Calculation results for crystals that contain hafnium, volume per atom, density of states near the Fermi level, density and formation energy

The table covers 10 crystals that contain hafnium. Its columns give the volume per atom, density of states near the Fermi level, density and formation energy. Every value comes from a calculation with PBEsol in VASP 6.6.1.

```
crystal     structure  volume per atom (Å³)  DOS within 0.2 eV of the Fermi level (states/eV per atom)  density (g/cm³)  formation energy (eV/atom)
HfSi4Ge4C         R3m                18.775                                                      0.509            5.248                       0.340
HfSi3Ge2C2       Amm2                16.141                                                      0.221            5.556                       0.181
HfNb2Si6         C222                14.811                                                      0.229            6.637                      −0.648
SrHfTi2O6         R32                11.437                                                      0.443            6.647                      −3.047
HfV2NiSi4          Pm                13.560                                                      0.634            6.910                      −0.474
ZrHfSi2        P4/mmm                18.822                                                      0.239            7.188                      −0.674
HfVCu2O4       P4/mmm                10.014                                                      0.345            8.717                      −1.574
HfCoNiSi2        Cccm                13.076                                                      0.584            8.947                      −0.828
ZrHf2Ti2N5        R3m                10.638                                                      0.344            9.584                      −1.935
Hf2VC3          P-3m1                11.023                                                      0.385           11.147                      −0.789
```

In density, Hf2VC3 leads the table with 11.147 g/cm³. HfSi4Ge4C comes last with 5.248 g/cm³. In most pairs of crystals, the one with the larger volume per atom has the lower density.

Check ZrHfSi2 and HfNb2Si6 for yourself. ZrHfSi2 has the larger volume per atom (18.822 Å³, against 14.811 Å³ for HfNb2Si6), yet its density (7.188 g/cm³) is higher than that of HfNb2Si6 (6.637 g/cm³). ZrHfSi2 is denser than HfNb2Si6 despite its larger volume per atom. The explanation lies in the atoms. Those of ZrHfSi2 average 81.47 u. Those of HfNb2Si6 average 59.20 u. Since density is mass per atom over volume per atom, this settles it. Averaged over the 6 crystals that contain silicon, the density is 6.748 g/cm³. Averaged over the others, it is 9.024 g/cm³.